## Computed density and density of states near the Fermi level of crystals that contain rhodium

Listed below are 13 crystals that contain rhodium with their density and density of states near the Fermi level, all calculated with r2SCAN in VASP 6.6.1.

| crystal | structure | density (g/cm³) | DOS within 0.2 eV of the Fermi level (states/eV per atom) |
|---|---|---|---|
| Al4Co3Rh | Im-3m | 6.810 | 0.3 |
| AlRh | NiAs type | 7.767 | 0.6 |
| BaRh2As2 | I4/mmm | 7.648 | 0.7 |
| LaRh2 | cubic Laves | 10.213 | 0.5 |
| Ta6RhIr | Pm-3 | 16.840 | 0.4 |
| RhGe | Pnma | 9.637 | 0.4 |
| NbRh | Pmma | 10.333 | 0.9 |
| NbCoAgRh | Pmmm | 10.466 | 0.2 |
| ScRh3B | Pm-3m | 8.806 | 0.6 |
| Hf2Rh | I4/mcm | 13.166 | 1.1 |
| CoRh | R-3m | 10.597 | 1.1 |
| Al3NiPtRh | P4mm | 9.229 | 0.3 |
| La2CdRh2 | P4/mbm | 8.472 | 0.6 |

No clear relation between density of states near the Fermi level and density appears in this table.